# The band gap and mean nearest-neighbour distance of sheets that contain indium as calculated

Calculations with LDA in CP2K supply the band gap and mean nearest-neighbour distance of 15 sheets that contain indium, and the table collects the results.

<table>
<tr><th>crystal</th><th>form</th><th>band gap (eV)</th><th>mean nearest-neighbour distance (Å)</th></tr>
<tr><td>GaIn5Te6</td><td>single layer</td><td>1.615</td><td>2.7088</td></tr>
<tr><td>GaIn3Te4</td><td>single layer</td><td>1.454</td><td>2.6971</td></tr>
<tr><td>InSbTe3</td><td>3 layers</td><td>0.000</td><td>2.9581</td></tr>
<tr><td>GaIn5S6</td><td>single layer</td><td>1.958</td><td>2.4358</td></tr>
<tr><td>GaInTeSe</td><td>4 layers</td><td>0.276</td><td>2.6046</td></tr>
<tr><td>Sc2In2Te2SeS3</td><td>single layer</td><td>0.197</td><td>2.5988</td></tr>
<tr><td>In6Se5S</td><td>single layer</td><td>1.691</td><td>2.5836</td></tr>
<tr><td>InGeSbTe4</td><td>single layer</td><td>0.317</td><td>2.9176</td></tr>
<tr><td>GaInS2</td><td>3 layers</td><td>1.007</td><td>2.4129</td></tr>
<tr><td>InSb</td><td>single layer</td><td>0.000</td><td>2.9362</td></tr>
<tr><td>GaIn2S3</td><td>single layer</td><td>2.102</td><td>2.3711</td></tr>
<tr><td>ScInSb2Te6</td><td>single layer</td><td>0.000</td><td>2.8863</td></tr>
<tr><td>ZnIn2Te4</td><td>single layer</td><td>0.000</td><td>2.7272</td></tr>
<tr><td>ScInGeTe4</td><td>single layer</td><td>0.000</td><td>2.8137</td></tr>
<tr><td>Ga5InTe6</td><td>2 layers</td><td>0.840</td><td>2.5546</td></tr>
</table>

If we order the crystals by band gap, we see that those with a larger band gap mostly have a smaller mean nearest-neighbour distance, though not in every case. Compare GaIn5Te6 with Sc2In2Te2SeS3: GaIn5Te6 has the larger band gap, 1.615 eV against 0.197 eV, while its mean nearest-neighbour distance of 2.7088 Å is larger than the 2.5988 Å of Sc2In2Te2SeS3. Among the crystals in the table, 7 contain gallium. Their mean band gap is 1.322 eV, whereas the mean for the others is 0.276 eV.